## Crystals of space group P-4m2: calculated longitudinal speed of sound, entropy at 298 K and heat capacity at 300 K

The longitudinal speed of sound, entropy at 298 K and heat capacity at 300 K of 12 crystals of space group P-4m2 were calculated with PET-OMAD-S, using UPET 0.3.1, and are collected in the table.

```json
[
  {"crystal": "AlBN2", "longitudinal speed of sound (km/s)": 11.9, "entropy at 298 K (J/(K·mol of atoms))": 8, "isobaric heat capacity at 300 K (J/(K·mol of atoms))": 13.2},
  {"crystal": "Be2SeS", "longitudinal speed of sound (km/s)": 6.8, "entropy at 298 K (J/(K·mol of atoms))": 19, "isobaric heat capacity at 300 K (J/(K·mol of atoms))": 19.1},
  {"crystal": "MgZnO2", "longitudinal speed of sound (km/s)": 6.6, "entropy at 298 K (J/(K·mol of atoms))": 19, "isobaric heat capacity at 300 K (J/(K·mol of atoms))": 19.4},
  {"crystal": "NbVFe2Sb2", "longitudinal speed of sound (km/s)": 5.5, "entropy at 298 K (J/(K·mol of atoms))": 29, "isobaric heat capacity at 300 K (J/(K·mol of atoms))": 23.1},
  {"crystal": "Nb2FeRuSb2", "longitudinal speed of sound (km/s)": 5.4, "entropy at 298 K (J/(K·mol of atoms))": 30, "isobaric heat capacity at 300 K (J/(K·mol of atoms))": 23.5},
  {"crystal": "Li2Zn2AsP", "longitudinal speed of sound (km/s)": 5.4, "entropy at 298 K (J/(K·mol of atoms))": 27, "isobaric heat capacity at 300 K (J/(K·mol of atoms))": 22.6},
  {"crystal": "GaAlAs2", "longitudinal speed of sound (km/s)": 5.0, "entropy at 298 K (J/(K·mol of atoms))": 31, "isobaric heat capacity at 300 K (J/(K·mol of atoms))": 22.8},
  {"crystal": "ZnCdO2", "longitudinal speed of sound (km/s)": 5.0, "entropy at 298 K (J/(K·mol of atoms))": 26, "isobaric heat capacity at 300 K (J/(K·mol of atoms))": 20.9},
  {"crystal": "HfTiNi2Sn2", "longitudinal speed of sound (km/s)": 4.9, "entropy at 298 K (J/(K·mol of atoms))": 32, "isobaric heat capacity at 300 K (J/(K·mol of atoms))": 23.7},
  {"crystal": "Zn2SeS", "longitudinal speed of sound (km/s)": 4.8, "entropy at 298 K (J/(K·mol of atoms))": 33, "isobaric heat capacity at 300 K (J/(K·mol of atoms))": 23.2},
  {"crystal": "GaAlSb2", "longitudinal speed of sound (km/s)": 4.2, "entropy at 298 K (J/(K·mol of atoms))": 36, "isobaric heat capacity at 300 K (J/(K·mol of atoms))": 23.4},
  {"crystal": "ZnCd2HgS4", "longitudinal speed of sound (km/s)": 4.0, "entropy at 298 K (J/(K·mol of atoms))": 37, "isobaric heat capacity at 300 K (J/(K·mol of atoms))": 23.2}
]
```

Across the table, entropy at 298 K and longitudinal speed of sound tend to run in opposite directions: crystals with a higher entropy at 298 K mostly have a lower longitudinal speed of sound. The tendency does not hold for NbVFe2Sb2 relative to ZnCdO2: with 29 J/(K·mol of atoms) against 26 J/(K·mol of atoms), NbVFe2Sb2 has the higher entropy at 298 K, but its longitudinal speed of sound of 5.5 km/s is higher than that of ZnCdO2, 5.0 km/s. With 11.9 km/s, AlBN2 shows the highest longitudinal speed of sound of the crystals listed, whereas ZnCd2HgS4 shows the lowest longitudinal speed of sound, 4.0 km/s.